This entry lists 18 crystals of space group Pmn2_1 together with their effective electron mass, mean nearest-neighbour distance and minimum direct gap, which I obtained from r2SCAN calculations in the unnamed plane-wave code.

| crystal | electron mass (mₑ) | mean nearest-neighbour distance (Å) | minimum direct gap (eV) |
|---|---|---|---|
| ZrTiO4 | 1.01 | 1.8877 | 3.881 |
| LuTaO4 | 1.03 | 1.9299 | 4.986 |
| ZrGeO4 | 0.43 | 1.9377 | 2.660 |
| ScGaO3 | 1.57 | 1.9574 | 3.511 |
| GaInN2 | 0.08 | 1.9910 | 0.651 |
| ScInN2 | 0.35 | 2.1125 | 1.932 |
| ScInO3 | 0.37 | 2.1515 | 3.098 |
| YScO3 | 0.73 | 2.1742 | 2.792 |
| Li2ZnSiS4 | 0.31 | 2.2173 | 3.407 |
| Ag3PS4 | 0.24 | 2.2345 | 1.513 |
| ZnAg2SiS4 | 0.23 | 2.2537 | 1.851 |
| TiZnCu2S4 | 1.84 | 2.2914 | 1.105 |
| SrCaH4 | 0.91 | 2.3549 | 4.235 |
| ZnAg2SnS4 | 0.15 | 2.3952 | 0.816 |
| FeTeSe | 1.42 | 2.4275 | 1.069 |
| FeAsI | 1.72 | 2.4408 | 0.910 |
| GaInAs2 | 0.03 | 2.4947 | 0.344 |
| GaAlSb2 | 0.16 | 2.6592 | 0.784 |

There is a tendency for the minimum direct gap to be smaller in crystals whose mean nearest-neighbour distance is larger, but it does not hold for every pair. Compare SrCaH4 with GaInN2: the first has the larger mean nearest-neighbour distance (2.3549 Å against 1.9910 Å) and still the larger minimum direct gap (4.235 eV against 0.651 eV). The mean nearest-neighbour distance ranges from 1.8877 Å for ZrTiO4 to 2.6592 Å for GaAlSb2. I note that Li2ZnSiS4 and Ag3PS4 share nearly the same mean nearest-neighbour distance (2.2173 Å, 2.2345 Å) but differ clearly in minimum direct gap (3.407 eV, 1.513 eV).